The table below lists the effective hole mass, formation energy and density of 7 crystals of space group I-42d, which I calculated with HSE06 in the unnamed plane-wave code.

```
crystal  hole mass (mₑ)  formation energy (eV/atom)  density (g/cm³)
CdSiP2             0.30                     -0.2783            3.956
NaInS2             0.73                     -1.0014            3.123
LiGaSe2            0.47                     -1.0457            4.160
CaSiAs2            0.29                     -0.6562            3.739
MgHgTe2            0.27                     -0.6522            5.773
MgSiSb2            0.20                     -0.1165            4.086
InAuS2             0.17                     -0.3759            6.451
```

InAuS2 has the highest density in the table, 6.451 g/cm³, and NaInS2 has the lowest density, 3.123 g/cm³. On the whole, the density is lower where the effective hole mass is larger. I note LiGaSe2 against CaSiAs2 as an exception: the effective hole mass is 0.47 mₑ vs. 0.29 mₑ, so the effective hole mass of LiGaSe2 is larger, while its density, 4.160 g/cm³, is higher than the 3.739 g/cm³ I get for CaSiAs2.